### Results for point defects in crystals that contain tellurium: substitution energy, distance to the site's neighbours and maximum gap near the Fermi level

Using rVV10 in the unnamed code, we computed the substitution energy, distance to the site's neighbours and maximum gap near the Fermi level of 16 point defects in crystals that contain tellurium. The table summarizes these results.

```
crystal,crystal structure,defect,substitution energy (eV),mean distance to neighbours (Å),max. gap near the Fermi level (eV)
WMo2Te4Se2,P-6m2,"P-doped, cell of 36 atoms",0.3,2.3940,0.25
W2TeSe3,Imm2,"V-doped, cell of 24 atoms",-0.4,2.5383,0.72
WMoTe4,P-3m1,"As-doped, cell of 36 atoms",0.6,2.5659,0.31
GeSb2Te2Se2,–,"P-doped, sheet, cell of 28 atoms",0.7,2.6773,0.73
As2Te3,C2/m,"Al-doped, cell of 30 atoms",-0.6,2.7455,0.38
GeBi2Te4,R3m,"Au-doped, cell of 28 atoms",0.6,2.7483,0.25
GeBi4Te7,P-3m1,"S-doped, cell of 36 atoms",-0.2,2.8191,0.39
WTe2,P6_3/mmc,"Sn-doped, cell of 24 atoms",2.0,2.9144,0.40
ScInTe3,Cmc2_1,"Lu-doped, cell of 30 atoms",-0.2,3.0573,0.30
GeSnBi4Te8,C2/m,"Sb-doped, cell of 28 atoms",0.7,3.0698,0.27
GeSb2Te4,R3m,"Ag-doped, cell of 28 atoms",0.6,3.0699,0.34
Sb2Te3,R-3m,"Y-doped, cell of 35 atoms",-3.0,3.1161,0.29
Sc2Ge2Te5,P-3m1,"Sn-doped, cell of 36 atoms",2.3,3.1569,0.76
Y2Ge2Te5,P-3m1,"Sn-doped, cell of 36 atoms",-0.4,3.1689,0.86
GeAs2Te4,R-3m,"I-doped, cell of 28 atoms",-0.4,3.1987,0.26
SiBi4Te7,P-3m1,"Sb-doped, cell of 48 atoms",0.2,3.2031,0.38
```

Knowing the substitution energy of a crystal here does not indicate its maximum gap near the Fermi level in any clear way. The defects are neutral. Their energies refer to atoms exchanged with the pure elements.